All lattice parameter a, density and band gap values in the following table come from PW91 calculations in GPAW. The table covers 7 crystals of space group R3.

| crystal | a (Å) | density (g/cm³) | band gap (eV) |
|---|---|---|---|
| ScAl2InO6 | 5.1468 | 5.00 | 3.5 |
| ScGa3O6 | 5.1496 | 5.48 | 3.0 |
| Li2ZrWO6 | 5.2271 | 5.79 | 3.2 |
| KNaTa2O6 | 5.4390 | 5.94 | 4.5 |
| ScIn3O6 | 5.5020 | 6.29 | 2.1 |
| Co3IrSi3Ge | 6.4610 | 9.05 | 0.0 |
| VCr3Si4 | 6.5363 | 5.32 | 0.0 |

I see a tendency for band gap and lattice parameter a to move in opposite directions, with some exceptions. Compare KNaTa2O6 with ScGa3O6: with band gap values of 4.5 eV and 3.0 eV, the band gap of KNaTa2O6 is larger. Its lattice parameter a, however, is larger, at 5.4390 Å against 5.1496 Å.

As is usual for PW91, the calculated band gaps tend to be smaller than the measured ones.